For 12 crystals of space group R-3m, shear modulus, mean nearest-neighbour distance and minimum direct gap as calculated with PBE+D3(BJ) using VASP. Unlike the other columns, mean atomic mass follows directly from the formula.

\begin{tabular}{lrrrr}
\hline
crystal & shear modulus (GPa) & mean atomic mass (u) & mean nearest-neighbour distance (Å) & minimum direct gap (eV) \\
\hline
MgF2 & 33.0 & 20.8 & 2.021 & 6.70 \\
AlP & 43.5 & 29.0 & 2.297 & 0.74 \\
ZnCl2 & 12.2 & 45.4 & 2.469 & 4.30 \\
MgBr2 & 11.3 & 61.4 & 2.671 & 4.40 \\
Sb2S3 & 25.5 & 67.9 & 2.705 & 0.21 \\
InP & 30.6 & 72.9 & 2.389 & 0.63 \\
Y2Se3 & 17.9 & 82.9 & 2.791 & 2.14 \\
MgI2 & 10.4 & 92.7 & 2.911 & 3.66 \\
Sc2Te3 & 22.5 & 94.5 & 2.859 & 0.95 \\
Cd2I3Cl & 8.3 & 106.8 & 2.877 & 1.90 \\
Bi2Se3 & 23.8 & 131.0 & 2.905 & 0.16 \\
CdPbI4 & 7.2 & 137.9 & 3.122 & 2.18 \\
\hline
\end{tabular}

- Shear modulus ranges from 7.2 GPa for CdPbI4 to 43.5 GPa for AlP.
- Where mean nearest-neighbour distance is larger, shear modulus is mostly lower.
- An exception is Bi2Se3: its mean nearest-neighbour distance is larger than that of MgBr2 (2.905 Å against 2.671 Å), yet its shear modulus is higher (23.8 GPa against 11.3 GPa).
- 3 crystals contain iodine. Their mean shear modulus is 8.6 GPa, that of the others 24.5 GPa.
- The mean nearest-neighbour distance of Cd2I3Cl (2.877 Å) is close to that of Bi2Se3 (2.905 Å), while their shear modulus differs clearly, 8.3 GPa against 23.8 GPa.